For 18 crystals of three elements, the table gives the mean nearest-neighbour distance and density. These are calculated values, obtained with r2SCAN in GPAW. Unlike the other columns, the mean atomic mass is taken from the formula rather than calculated.

\begin{tabular}{lrrrr}
\hline
crystal & structure & mean nearest-neighbour distance (Å) & density (g/cm³) & mean atomic mass (u) \\
\hline
CaV2O6 & Fm-3m & 1.94 & 3.87 & 26.4 \\
Mg4Cl5F3 & P-43m & 2.53 & 2.69 & 27.6 \\
AlCuO2 & R-3m & 1.88 & 5.09 & 30.6 \\
Ti3VN4 & Pm-3m & 2.11 & 5.51 & 31.3 \\
Rb2PdF6 & Fm-3m & 2.17 & 4.15 & 43.5 \\
Li2PtC2 & P-3m1 & 1.81 & 5.75 & 46.6 \\
Zr2SN2 & P-3m1 & 2.27 & 5.55 & 48.5 \\
Cs2SnF6 & Fm-3m & 2.25 & 4.33 & 55.4 \\
NaCu4Se4 & P-3m1 & 2.46 & 5.60 & 65.9 \\
VMoGe4 & Pmc2\_1 & 2.57 & 7.85 & 72.9 \\
Ba2ZnN2 & I4/mmm & 2.15 & 5.38 & 73.6 \\
HfRuN2 & P-3m1 & 2.15 & 11.50 & 76.9 \\
NbCo2Ag & Heusler & 2.60 & 9.81 & 79.7 \\
MgAuAs & P6\_3mc & 2.68 & 8.36 & 98.7 \\
Ta6WSi7 & C2/m & 2.51 & 10.87 & 104.7 \\
In2CdTe4 & P1 & 2.79 & 5.62 & 121.8 \\
NiAu2Sn & Heusler & 2.80 & 13.99 & 142.8 \\
KPbBi & Imma & 3.50 & 7.04 & 151.8 \\
\hline
\end{tabular}

- Of all the crystals listed, KPbBi has the largest mean nearest-neighbour distance (3.50 Å) and Li2PtC2 the smallest (1.81 Å).
- On the whole, a larger mean nearest-neighbour distance goes with a higher mean atomic mass, but not in every case.
- The trend does not hold for Mg4Cl5F3 and Ba2ZnN2. With 2.53 Å against 2.15 Å, Mg4Cl5F3 has the larger mean nearest-neighbour distance, and still its mean atomic mass, at 27.6 u, is lower than that of Ba2ZnN2, at 73.6 u.